Maximum zone-centre phonon frequency without LO shift and formation energy of crystals of three elements, computed values

Listed here are 13 crystals of three elements together with their maximum zone-centre phonon frequency without LO shift and formation energy, which were computed with SevenNet-0 using SevenNet 0.13.0.

| crystal | structure | max. phonon at Γ, no LO shift (cm⁻¹) | formation energy (eV/atom) |
|---|---|---|---|
| SnSiO4 | P6_3 | 1107.0 | -2.08 |
| Sc4AlN5 | I4/mmm | 731.4 | -1.76 |
| Sc3In2N5 | Immm | 533.7 | -1.08 |
| Li2Cu3F6 | C2/m | 478.5 | -1.75 |
| YIn7N8 | Cmmm | 472.6 | 0.00 |
| TaNbN | P4/nmm | 430.5 | -0.74 |
| Ca2MgF6 | Immm | 383.4 | -3.69 |
| Ga6AsP5 | R3 | 317.6 | -0.41 |
| NaCuO | half-Heusler | 296.1 | -0.50 |
| Li6In5Sn | P3m1 | 248.8 | -0.28 |
| NiPdGe2 | Pmn2_1 | 228.9 | -0.35 |
| NiCu2Te3 | P-6m2 | 223.3 | -0.01 |
| LuVGe4 | F222 | 214.2 | -0.28 |

The formation energy and the maximum zone-centre phonon frequency without LO shift tend to move in opposite directions: where the formation energy is higher, the maximum zone-centre phonon frequency without LO shift is mostly lower. Sc3In2N5 and Ca2MgF6 go against this: Sc3In2N5 has the higher formation energy of the two (-1.08 eV/atom against -3.69 eV/atom), yet its maximum zone-centre phonon frequency without LO shift is higher (533.7 cm⁻¹ against 383.4 cm⁻¹). YIn7N8 and NaCuO likewise depart from the tendency, since YIn7N8 has the higher formation energy (0.00 eV/atom versus -0.50 eV/atom) while its maximum zone-centre phonon frequency without LO shift of 472.6 cm⁻¹ is higher than the 296.1 cm⁻¹ found for NaCuO. The formation energy ranges from -3.69 eV/atom for Ca2MgF6 up to 0.00 eV/atom for YIn7N8.